# Values of density, formation energy and volume per atom in crystals that contain antimony

Below are calculated density, formation energy and volume per atom for 18 crystals that contain antimony. The values come from PBE+D3 calculations run in CP2K 2026.2. No calculation is involved in the mean atomic mass. It is fixed by the formula.

| crystal | structure | mean atomic mass (u) | density (g/cm³) | formation energy (eV/atom) | volume per atom (Å³) |
|---|---|---|---|---|---|
| BiSb3S6 | R3m | 77 | 5.12 | -0.288 | 24.88 |
| BiSb3Te6 | R3m | 134 | 6.64 | -0.157 | 33.50 |
| Al3InSb2P2 | Pm | 63 | 4.01 | -0.279 | 25.95 |
| GaIn4Sb3AsP | Cm | 100 | 5.33 | -0.183 | 31.14 |
| Al2Ga3Sb3P2 | R3m | 69 | 4.45 | -0.275 | 25.73 |
| Al2Ga3Sb3N2 | R3m | 66 | 5.27 | -0.015 | 20.66 |
| Al3GaSbAs2P | Pm | 57 | 3.91 | -0.393 | 24.06 |
| Cd2SbPS6 | Cm | 57 | 4.03 | -0.372 | 23.48 |
| AlSb | zinc blende | 74 | 4.15 | -0.161 | 29.78 |
| Ga3InSb4 | Amm2 | 101 | 5.38 | -0.155 | 31.30 |
| BiSb3Te5Se | Cm | 129 | 6.59 | -0.190 | 32.52 |
| NaLaSbI | P4/mmm | 103 | 5.05 | -1.313 | 33.76 |
| Al6Sb5As | Cm | 70 | 4.08 | -0.215 | 28.68 |
| AlIn2Sb2As | P3m1 | 96 | 5.04 | -0.169 | 31.57 |
| In2SbAs | P3m1 | 107 | 5.44 | -0.159 | 32.53 |
| BiSb3S6 | Cm | 77 | 5.10 | -0.315 | 24.96 |
| Ga4SbAs3 | Amm2 | 78 | 5.19 | -0.294 | 25.02 |
| Al5Sb4P | R3m | 65 | 3.91 | -0.195 | 27.76 |

GaIn4Sb3AsP and Al2Ga3Sb3N2 are close in density, at 5.33 g/cm³ and 5.27 g/cm³, yet their mean atomic mass differs markedly, 100 u for GaIn4Sb3AsP and 66 u for Al2Ga3Sb3N2. Where the density is higher, the mean atomic mass is usually higher too.

The trend does not hold for Al2Ga3Sb3N2 compared with AlIn2Sb2As. With a density of 5.27 g/cm³ against 5.04 g/cm³, Al2Ga3Sb3N2 still has the lower mean atomic mass, 66 u against 96 u. For AlIn2Sb2As, the heavier atoms are more than offset by the larger volume per atom (31.57 Å³ against 20.66 Å³ for Al2Ga3Sb3N2). As a result AlIn2Sb2As has the lower density. Ga4SbAs3 and NaLaSbI also depart from the trend. The density of Ga4SbAs3 is higher, 5.19 g/cm³ compared with 5.05 g/cm³, but its mean atomic mass of 78 u is lower than the 103 u of NaLaSbI. The mean density is 5.86 g/cm³ for the 4 crystals that contain bismuth and 4.66 g/cm³ for all others.